For each of 9 films that contain copper, the mean nearest-neighbour distance, electron affinity and band gap given in the table were obtained from PBE calculations carried out with VASP.

<table>
<tr><th>crystal</th><th>crystal structure</th><th>film</th><th>mean nearest-neighbour distance (Å)</th><th>electron affinity (eV)</th><th>band gap (eV)</th></tr>
<tr><td>InCuTe2(110)</td><td>I-42d</td><td>4.5 Å</td><td>2.6081</td><td>3.9</td><td>0.925</td></tr>
<tr><td>InCuSe2(11-20)</td><td>R3m</td><td>8.3 Å</td><td>2.4618</td><td>4.5</td><td>0.268</td></tr>
<tr><td>CuAgBr2(11-20)</td><td>P3m1</td><td>4.2 Å</td><td>2.4326</td><td>3.6</td><td>1.436</td></tr>
<tr><td>CuAgCl2(11-20)</td><td>P3m1</td><td>7.9 Å</td><td>2.3340</td><td>4.1</td><td>1.346</td></tr>
<tr><td>CuInS2(110)</td><td>I-42d</td><td>9.9 Å</td><td>2.3268</td><td>4.5</td><td>0.606</td></tr>
<tr><td>CuSbS2(010)</td><td>Pnma</td><td>5.7 Å</td><td>2.2987</td><td>4.1</td><td>0.836</td></tr>
<tr><td>NaCuO2(100)</td><td>C2/m</td><td>11.5 Å</td><td>1.9837</td><td>5.2</td><td>0.352</td></tr>
<tr><td>InCuO2(11-20)</td><td>R-3m</td><td>8.4 Å</td><td>1.9219</td><td>4.4</td><td>0.206</td></tr>
<tr><td>Cu3AgO2(0001)</td><td>–</td><td>12 Å, O at the surface</td><td>1.9215</td><td>4.5</td><td>0.821</td></tr>
</table>

For most pairs of crystals in the table, the one with the larger band gap has the smaller electron affinity. An exception is CuInS2(110). Its band gap (0.606 eV) is larger than that of InCuO2(11-20) (0.206 eV), yet its electron affinity, 4.5 eV, is larger than the 4.4 eV of InCuO2(11-20). Of all entries, NaCuO2(100) has the largest electron affinity and CuAgBr2(11-20) the smallest electron affinity, at 5.2 eV and 3.6 eV respectively.